Computed formation energy, volume per atom and density for a set of crystals of space group I4mm

For 8 crystals of space group I4mm, the formation energy, volume per atom and density were computed with PBE using VASP 6.6.1, and the results are collected in the following table.

<table>
<tr><th>crystal</th><th>formation energy (eV/atom)</th><th>volume per atom (Å³)</th><th>density (g/cm³)</th></tr>
<tr><td>WSiGe</td><td>-0.100</td><td>14.6</td><td>10.824</td></tr>
<tr><td>NbWMoSi6</td><td>-0.431</td><td>14.0</td><td>7.133</td></tr>
<tr><td>Au6Pt6W3Mo</td><td>0.330</td><td>16.5</td><td>18.828</td></tr>
<tr><td>Mg2ZnHgO4</td><td>-1.619</td><td>11.8</td><td>6.656</td></tr>
<tr><td>BaInNi2Ge</td><td>-0.317</td><td>22.3</td><td>6.581</td></tr>
<tr><td>In5Sn7</td><td>0.103</td><td>31.0</td><td>6.266</td></tr>
<tr><td>SrCdSi3</td><td>-0.085</td><td>21.6</td><td>4.368</td></tr>
<tr><td>Sc2AlIn2N5</td><td>-0.778</td><td>11.7</td><td>5.926</td></tr>
</table>

In general, the volume per atom is larger where the formation energy is higher. A counterexample is Au6Pt6W3Mo, whose formation energy (0.330 eV/atom) is higher than that of BaInNi2Ge (-0.317 eV/atom) but whose volume per atom (16.5 Å³) is smaller than the value for BaInNi2Ge (22.3 Å³).

The volumes per atom range from 11.7 Å³ for Sc2AlIn2N5 to 31.0 Å³ for In5Sn7. The 3 crystals that contain indium have a mean volume per atom of 21.7 Å³, against 15.7 Å³ for the rest.